The table lists the density of states near the Fermi level and Fermi velocity of 17 crystals of two elements, calculated with LDA (VWN) in FLEUR. The geometries used here come from an earlier relaxation with r2SCAN. Unlike the other columns, the mean atomic mass is not calculated but taken from the formula.

```
crystal,structure,DOS within 0.2 eV of the Fermi level (states/eV per atom),mean Fermi velocity (×10⁵ m/s),mean atomic mass (u)
TiAu,CsCl type,1.784,2.54,122.42
Ti2Mo,I4/mmm,1.667,2.54,63.89
NiRu,P4/mmm,1.364,3.77,79.88
Ag2O,CdI2 type,0.614,3.92,77.25
LaZn,CsCl type,1.074,3.98,102.14
V2Mo,I4/mmm,1.182,4.04,65.94
VN,rock salt,0.834,4.30,32.47
PtRu,R-3m,1.418,4.34,148.07
CdTe,rock salt,0.473,5.62,120.00
SrCd,CsCl type,0.709,5.65,100.02
IrW,Pmma,0.626,5.76,188.03
Al3Rh,R-3m,0.452,5.96,45.96
ZnTe,rock salt,0.544,6.37,96.49
NiSn,NiAs type,0.536,6.82,88.70
Al3Ni,R-3m,0.287,7.22,34.91
NbW,Fd-3m,0.632,7.57,138.37
GaSb,rock salt,0.564,11.48,95.74
```

In general, the Fermi velocity is lower where the density of states near the Fermi level is higher. An exception appears when NbW is compared with CdTe. With a density of states near the Fermi level of 0.632 states/eV per atom against 0.473 states/eV per atom, NbW has the higher density of states near the Fermi level, while its Fermi velocity (7.57 ×10⁵ m/s) is higher than that of CdTe (5.62 ×10⁵ m/s). PtRu and Ag2O also depart from the tendency. Although PtRu has the higher density of states near the Fermi level of the two (1.418 states/eV per atom against 0.614 states/eV per atom), its Fermi velocity of 4.34 ×10⁵ m/s is higher than the 3.92 ×10⁵ m/s found for Ag2O.